Calculated minimum direct gaps of 9 crystals that contain chlorine (PBEsol, GPAW). All calculations used structures relaxed earlier with PBE. The formula alone gives the mean atomic mass. It is not a calculated result.

```
crystal              mean atomic mass (u)  minimum direct gap (eV)
CaHCl (P4/nmm)                       25.5                    3.793
CdHClO (P6_3mc)                      41.2                    2.356
SrHCl (P4/nmm)                       41.4                    3.889
Na3Ag2Cl5 (C2/m)                     46.2                    2.526
BaHCl (P4/nmm)                       57.9                    3.316
GaCuAsCl (Cc)                        60.9                    0.406
Cs2NaLuCl6 (Fm-3m)                   67.6                    5.137
Cs2SnICl5 (I4mm)                     76.5                    1.639
Cs2SrPbCl6 (P4/mmm)                  77.3                    2.627
```

At 5.137 eV, the minimum direct gap of Cs2NaLuCl6 is the largest minimum direct gap in the table. At 0.406 eV, that of GaCuAsCl is the smallest minimum direct gap. Here the minimum direct gap says little about the mean atomic mass. The series CaHCl 3.793 eV, SrHCl 3.889 eV, BaHCl 3.316 eV changes one element down a group without a steady change in the minimum direct gap.